# Calculated Fermi velocity and density of states near the Fermi level for crystals that contain copper

For 9 crystals that contain copper, Fermi velocity and density of states near the Fermi level were calculated with PBEsol using SIESTA. The results are tabulated below. Before the calculations, each structure was relaxed with PBE. Unlike the other columns, the mean atomic mass comes from the formula alone.

```
crystal   structure  mean Fermi velocity (×10⁵ m/s)  DOS within 0.2 eV of the Fermi level (states/eV per atom)  mean atomic mass (u)
ZrTiCu2      P4/mmm                             2.0                                                        1.5                  66.5
CuAuPtRu       Pmm2                             2.4                                                        1.1                 139.2
Ti2AlCu        Pmmm                             3.0                                                        1.0                  46.6
Zr2CuOs      P4/mmm                             3.3                                                        0.8                 109.1
TaAlCoCu       P4mm                             3.5                                                        0.6                  82.6
FeCuSO         P3m1                             1.9                                                        0.6                  41.9
In2Cu           R3m                            10.5                                                        0.4                  97.7
Al3Cu          R-3m                            10.2                                                        0.4                  36.1
Al2CuPt          Cm                             7.8                                                        0.3                  78.1
```

Of the crystals listed, ZrTiCu2 has the highest density of states near the Fermi level (1.5 states/eV per atom) and Al2CuPt the lowest density of states near the Fermi level (0.3 states/eV per atom). A higher Fermi velocity generally goes with a lower density of states near the Fermi level in this set. An exception: the Fermi velocity of Ti2AlCu is higher than that of FeCuSO (3.0 ×10⁵ m/s against 1.9 ×10⁵ m/s), whereas its density of states near the Fermi level is higher (1.0 states/eV per atom against 0.6 states/eV per atom).